The table lists the density, volume per atom and formation energy of 9 crystals of three elements. All values were calculated with PBE in VASP.

```
crystal,density (g/cm³),volume per atom (Å³),formation energy (eV/atom)
Ga8SbP7 (Cm),4.256,21.9,-0.354
Mg2ZnTl (F-43m),5.890,22.4,0.095
Mo6SnPb (Pm-3),10.959,17.1,0.257
ZrHfZn2 (P4mm),8.912,18.7,-0.157
Li2AgBi (Cmcm),6.295,21.8,-0.342
Zr6GaSn (P-6m2),7.056,21.6,-0.329
CuAg2Sn (Pmn2_1),9.246,17.9,0.035
Ga2SbAs (Pmc2_1),5.210,26.8,-0.221
Si3Ge5Sn2 (P3m1),4.555,25.0,0.093
```

A trend links the two properties. When the density is higher, the volume per atom is usually smaller. An exception is Ga2SbAs. Its density of 5.210 g/cm³ is higher than the 4.256 g/cm³ of Ga8SbP7. Its volume per atom of 26.8 Å³ is larger than the 21.9 Å³ of Ga8SbP7. Density is mean atomic mass over volume per atom. For Ga2SbAs, the volume per atom is larger than for Ga8SbP7, but the mean atomic mass is also larger, 84 u against 56 u. The mass wins, and Ga2SbAs is denser. The highest density in the table belongs to Mo6SnPb (10.959 g/cm³). The lowest density belongs to Ga8SbP7 (4.256 g/cm³).

Measured volumes are usually slightly smaller than those from PBE. Densities from PBE are therefore slightly low.